Calculated values of densities of states near the Fermi level follow for 12 crystals that contain bismuth. Method: LDA. Program: Elk 10.4.9. Crystal structures were relaxed with PBEsol before these calculations. The mean atomic mass comes from the formula, not from the calculations.

| crystal | structure | mean atomic mass (u) | DOS within 0.2 eV of the Fermi level (states/eV per atom) |
|---|---|---|---|
| InBi | rock salt | 161.9 | 0.640 |
| Sc3BBi | Pm-3m | 70.9 | 0.539 |
| TlAuBi2 | P4/mmm | 204.8 | 0.509 |
| ZnSiBi2 | P4/mmm | 127.9 | 0.494 |
| InTlBi2 | P4/mmm | 184.3 | 0.488 |
| AlTlBi2 | P4/mmm | 162.3 | 0.476 |
| GaTlBi2 | P4/mmm | 173.0 | 0.450 |
| AlBBiAs | P3m1 | 80.4 | 0.375 |
| NaBi | P4/mmm | 116.0 | 0.357 |
| LiBi | P4/mmm | 108.0 | 0.322 |
| LuBi | rock salt | 192.0 | 0.152 |
| LaBi | rock salt | 173.9 | 0.151 |

InBi has the highest density of states near the Fermi level in the table, at 0.640 states/eV per atom, and LaBi the lowest, at 0.151 states/eV per atom. The mean atomic mass and the density of states near the Fermi level appear unrelated across this table. For GaTlBi2 and LaBi the mean atomic mass is nearly equal, 173.0 u against 173.9 u, whilst the density of states near the Fermi level is 0.450 states/eV per atom against 0.151 states/eV per atom. In the series AlTlBi2 0.476 states/eV per atom, GaTlBi2 0.450 states/eV per atom, InTlBi2 0.488 states/eV per atom, one element moves down a group, but the density of states near the Fermi level does not change in one direction throughout.